The table below lists the band gap, ionisation energy and electron affinity of 17 films with (10-10) faces, all calculated with LDA in GPAW. Before these calculations, each structure was relaxed with another method, r2SCAN.

\begin{tabular}{lrrrrr}
\hline
crystal & crystal structure & film & band gap (eV) & ionisation energy (eV) & electron affinity (eV) \\
\hline
Al5GaN6(10-10) & P31m & 14.1 Å & 3.01 & 6.100 & 3.093 \\
AlP(10-10) & wurtzite & 10.0 Å & 1.79 & 5.746 & 3.960 \\
Al2GaB3N6(10-10) & P31m & 12.8 Å & 2.58 & 5.267 & 2.692 \\
SiC(10-10) & wurtzite & 10.7 Å, H-capped & 2.61 & 5.075 & 2.461 \\
ScAl2GaO6(10-10) & P-3m1 & 10.9 Å & 2.41 & 6.348 & 3.942 \\
KSnAs(10-10) & P6\_3mc & 7.1 Å & 0.36 & 3.339 & 2.976 \\
SiO2(10-10) & R32 & 4.6 Å & 4.01 & 7.107 & 3.093 \\
BP(10-10) & wurtzite & 16.5 Å & 0.40 & 5.104 & 4.708 \\
Ge(10-10) & P6\_3/mmc & 3.5 Å, H-capped & 1.59 & 4.820 & 3.228 \\
GeSn(10-10) & wurtzite & 3.7 Å, H-capped & 1.25 & 4.962 & 3.715 \\
HgSe(10-10) & P3\_121 & 13.5 Å & 1.04 & 6.008 & 4.967 \\
ZrHfC2(10-10) & R-3m & 3.8 Å & 0.28 & 3.918 & 3.639 \\
ZnS(10-10) & wurtzite & 13.1 Å & 2.10 & 6.238 & 4.139 \\
InN(10-10) & wurtzite & 6.1 Å & 0.61 & 5.512 & 4.904 \\
CdPbSeS(10-10) & P6\_3mc & 10.7 Å & 1.34 & 5.574 & 4.231 \\
MgZnO2(10-10) & R-3m & 5.2 Å & 0.60 & 4.287 & 3.683 \\
ZnSe(10-10) & P6\_3mc & 10.3 Å & 1.35 & 5.846 & 4.496 \\
\hline
\end{tabular}

There is a general tendency in the table for a higher ionisation energy to go along with a larger band gap. The tendency does not hold everywhere. Compared with SiC(10-10), HgSe(10-10) has a higher ionisation energy (6.008 eV against 5.075 eV) but a smaller band gap (1.04 eV against 2.61 eV). No crystal here exceeds SiO2(10-10) in ionisation energy, which reaches 7.107 eV, and none falls below KSnAs(10-10), at 3.339 eV.